For this exercise we took 11 crystals that contain phosphorus and calculated their band gaps with PBE+D3, using CP2K 2026.2. The results are in the table. Before these calculations, the crystal structures had been relaxed with PBE. The mean atomic mass depended only on the formula, so it was not part of the calculated results.

| crystal | band gap (eV) | mean atomic mass (u) |
|---|---|---|
| Al2Ga3As3P2 (R3m) | 0.90 | 54.98 |
| Al4SbAsP2 (Cm) | 0.84 | 45.82 |
| GaIn3P4 (P-43m) | 0.58 | 67.26 |
| Ga2AsP (C2/m) | 0.44 | 61.34 |
| AlGa4Sb3P2 (Cm) | 0.34 | 73.31 |
| Mg2PBr (R3m) | 0.28 | 39.87 |
| Na4PI2N (P3m1) | 0.00 | 48.84 |
| Al2PN (P-4m2) | 0.00 | 24.74 |
| Na4PNF2 (P3m1) | 0.00 | 21.87 |
| Ga2In2AsP3 (R3m) | 0.00 | 67.12 |
| In2SbP (P-4m2) | 0.00 | 95.59 |

In this set of crystals, the band gap told us little about the mean atomic mass. We saw no clear pattern between them. Among the crystals, 3 contain nitrogen. Their mean band gap was 0.00 eV, while the others had a mean band gap of 0.42 eV.

Calculations like these did not tell us whether all of these crystals can actually be made. Some of them exist only on paper.